For 7 crystals of space group P3m1 that contain sulfur, the density, lattice parameter a, minimum direct gap and formation energy were calculated with revPBE in VASP, and the results are collected in the table.

```
crystal    density (g/cm³)  a (Å)  minimum direct gap (eV)  formation energy (eV/atom)
MgZn5S6              3.545  3.914                    2.126                     -0.8537
MgPb2SeS2            6.329  4.135                    0.877                     -0.7271
Zn5CdS6              4.025  3.936                    1.571                     -0.7147
Zn5PbS6              4.405  3.931                    1.391                     -0.6544
Zn5SnS6              3.913  3.910                    1.033                     -0.6327
SnPb2SeS2            6.679  4.286                    0.368                     -0.4651
GePb2SeS2            6.544  4.182                    0.668                     -0.3792
```

Of the crystals in the table, SnPb2SeS2 has the largest lattice parameter a at 4.286 Å, and Zn5SnS6 has the smallest, at 3.910 Å. The density generally follows the lattice parameter a. A larger lattice parameter a usually comes with a higher density, though not in every case. One counterexample is MgZn5S6, whose lattice parameter a of 3.914 Å is larger than that of Zn5SnS6 (3.910 Å), although its density, 3.545 g/cm³, is lower than the 3.913 g/cm³ of Zn5SnS6. Of the crystals listed, 3 contain selenium. Their mean lattice parameter a is 4.201 Å, while that of the others is 3.923 Å.